The values in the table below are the volume per atom, band gap and density of 10 crystals of space group Imm2 that contain phosphorus, calculated with PBE using SIESTA 5.4.2.

| crystal | volume per atom (Å³) | band gap (eV) | density (g/cm³) |
|---|---|---|---|
| In3Sb2P | 33.256 | 0.00 | 5.15 |
| NbVAsP | 15.748 | 0.00 | 6.58 |
| In5SbP4 | 28.668 | 0.00 | 4.75 |
| TaNbP2 | 16.020 | 0.00 | 8.70 |
| Ga3Bi2P | 29.195 | 0.00 | 6.24 |
| TiSnP2N6 | 13.873 | 0.56 | 3.74 |
| Ga3As2P | 23.107 | 0.58 | 4.67 |
| Ga5AsP4 | 21.769 | 1.22 | 4.18 |
| Al2InAsP2 | 23.727 | 1.28 | 3.57 |
| Na4P3Br3 | 37.702 | 1.49 | 1.87 |

The band gap and the density broadly run against each other here, so that a larger band gap usually comes with a lower density. An example that does not follow the pattern is Ga3As2P, whose band gap of 0.58 eV exceeds the 0.56 eV of TiSnP2N6, while the density of Ga3As2P (4.67 g/cm³) is higher than that of TiSnP2N6 (3.74 g/cm³).